# Table of density of states near the Fermi level and work function for films that contain aluminium

The table below lists the density of states near the Fermi level and work function of 9 films that contain aluminium, all calculated with PBE in VASP 6.6.1. The geometries were not relaxed in this step, but earlier with PBEsol.

```
crystal        crystal structure    film  DOS within 0.2 eV of the Fermi level (states/eV per atom)  work function (eV)
TiAl(010)                   C2/m  13.2 Å                                                       0.74                3.46
AlPb(100)                   C2/m  21.1 Å                                                       0.47                3.83
AlCu(11-20)              WC type  11.0 Å                                                       0.28                4.00
VAl(11-20)               WC type   5.5 Å                                                       1.11                4.08
TiTaAl4(010)                Amm2   9.7 Å                                                       0.53                4.31
AlNiCu2(110)               F-43m   4.0 Å                                                       0.49                4.59
Al2CuRh(110)              P4/mmm   8.4 Å                                                       0.43                4.66
Al4Cu5Ir(010)               C2/m   8.0 Å                                                       0.43                4.66
AlCo(110)              CsCl type   8.0 Å                                                       0.71                4.85
```

Of the crystals in the table, VAl(11-20) has the highest density of states near the Fermi level, at 1.11 states/eV per atom, and AlCu(11-20) has the lowest density of states near the Fermi level, at 0.28 states/eV per atom. In this table the density of states near the Fermi level and the work function are not related in any clear way. If we split the table, the 4 crystals that contain copper come to a mean density of states near the Fermi level of 0.41 states/eV per atom, compared with 0.71 states/eV per atom for the others.